### Effective electron mass and volume per atom of crystals that contain titanium

The table lists effective electron mass and volume per atom for 7 crystals that contain titanium. All values were calculated with PBEsol in the unnamed plane-wave code.

| crystal | electron mass (mₑ) | volume per atom (Å³) |
|---|---|---|
| SrSc2TiO6 (R32) | 1.1 | 12.395 |
| ZrTi2Pb3O9 (P4mm) | 0.8 | 13.139 |
| TiSnO3 (P2_1/m) | 3.6 | 14.151 |
| Zr4TiO10 (R-3m) | 2.6 | 10.483 |
| Ti4NiPt3Ge4 (P-43m) | 1.2 | 16.633 |
| HfTi3O8 (C222) | 0.7 | 11.967 |
| TiO2 (Pbcn) | 1.9 | 10.138 |

No clear relation between the effective electron mass and the volume per atom is seen in this table. The volume per atom ranges from 10.138 Å³ for TiO2 to 16.633 Å³ for Ti4NiPt3Ge4.